## Maximum atomic spin moment, formation energy and lattice parameter a for a set of crystals of space group Im-3m that contain oxygen

VASP calculations at the PBE+U level gave the maximum atomic spin moment, formation energy and lattice parameter a of 7 crystals of space group Im-3m that contain oxygen shown in the table.

| crystal | max. spin moment of an atom (μB) | formation energy (eV/atom) | a (Å) |
|---|---|---|---|
| Ba4V3AgO12 | 0.00 | -2.60 | 8.166 |
| Ba4Mn3MoO12 | 3.82 | -2.55 | 8.090 |
| Ba4NaV3O12 | 0.00 | -2.77 | 8.111 |
| NaSr4V3O12 | 0.00 | -2.77 | 7.918 |
| KBa4V3O12 | 0.00 | -2.67 | 8.267 |
| Sr4V3RuO12 | 1.13 | -2.75 | 7.835 |
| Ba4Mn3WO12 | 3.83 | -2.59 | 8.114 |

Crystals with a higher formation energy mostly also have a larger maximum atomic spin moment. One exception is Ba4V3AgO12. Its formation energy is higher than that of Sr4V3RuO12 (-2.60 eV/atom against -2.75 eV/atom), but its maximum atomic spin moment, 0.00 μB, is smaller than that of Sr4V3RuO12, 1.13 μB. These results do not indicate whether every listed crystal can be made. Some of the crystals exist only on paper.